For 7 crystals with the rock-salt structure, we calculated the band gaps with PBE+D3(BJ), using GPAW. The results are given below. The crystal structures had been relaxed with PBE before these calculations. The mean atomic mass follows from the formula alone and does not depend on the calculations.

```
crystal	band gap (eV)	mean atomic mass (u)
SrTe	1.8	107.6
CdO	0.0	64.2
ZnO	0.7	40.7
ZnS	0.0	48.7
LiH	2.9	4.0
RbF	5.5	52.2
BaS	2.1	84.7
```

Ordering the crystals by band gap does not produce a recognizable trend in the mean atomic mass. Compared with measurement, band gaps from PBE+D3(BJ) are usually too small.